# Calculated shear modulus and bulk modulus for crystals of space group P6_3/mmc that contain oxygen

Here are shear modulus and bulk modulus for 6 crystals of space group P6_3/mmc that contain oxygen. Every value was calculated with MACE-MPA-0, using MACE.

| crystal | shear modulus (GPa) | bulk modulus (GPa) |
|---|---|---|
| GaCuO2 | 50.71 | 131 |
| Zn4AlInO7 | 50.16 | 144 |
| InCuO2 | 32.05 | 109 |
| LaLuO3 | 53.88 | 125 |
| RbMgBO3 | 37.24 | 89 |
| AlCuO2 | 73.93 | 168 |

In general, a higher bulk modulus comes with a higher shear modulus in this table. An exception shows up with Zn4AlInO7, whose bulk modulus of 144 GPa is higher than that of LaLuO3 (125 GPa). Its shear modulus, 50.16 GPa, is nonetheless lower than the 53.88 GPa of LaLuO3. Each heavier member of the group gives a smaller value of shear modulus: AlCuO2 73.93 GPa, GaCuO2 50.71 GPa, InCuO2 32.05 GPa.